Using VASP 6.6.1 and HSEsol, we calculated the minimum direct gaps for 14 crystals that contain oxygen, and the table shows the results. Before these calculations, the structures had been relaxed with PBEsol. One property here is not a result of the calculations at all: the mean atomic mass follows from the formula alone.

```
crystal    structure  mean atomic mass (u)  minimum direct gap (eV)
Ga2CuAuO4      P-6m2                    58                     2.84
Ba4ZrO6         R-3c                    67                     4.54
LaSb5O12        R-3m                    52                     4.63
SiO2          P3_221                    20                     7.90
Sr2HfTiO6       Pmm2                    50                     4.33
TiPbSeO2        Pmm2                    73                     1.58
Sr2HfTiO6       I4/m                    50                     4.28
Ta2Cd2O7       Fd-3m                    64                     4.00
Mg3ZnO4        Pm-3m                    25                     5.15
Li2TiSiO5     P4/nmm                    19                     5.51
SrTi2PbO6       P4mm                    49                     3.71
TaAlO4          P2/c                    45                     5.42
HfSnO4       P-42_1m                    60                     4.26
SiO2          P3_121                    20                     7.87
```

Of all the crystals here, SiO2 (P3_221) has the largest minimum direct gap (7.90 eV) and TiPbSeO2 the smallest (1.58 eV). A larger minimum direct gap mostly comes with a lower mean atomic mass. Compare Ba4ZrO6 with SrTi2PbO6. Ba4ZrO6 has a larger minimum direct gap, 4.54 eV against 3.71 eV, and still its mean atomic mass, at 67 u, is higher than that of SrTi2PbO6, at 49 u. Among the 3 crystals that contain silicon, the mean minimum direct gap is 7.09 eV. The remaining crystals average 4.07 eV. The minimum direct gap barely differs between Li2TiSiO5 (5.51 eV) and TaAlO4 (5.42 eV), but the mean atomic mass clearly does, at 19 u and 45 u.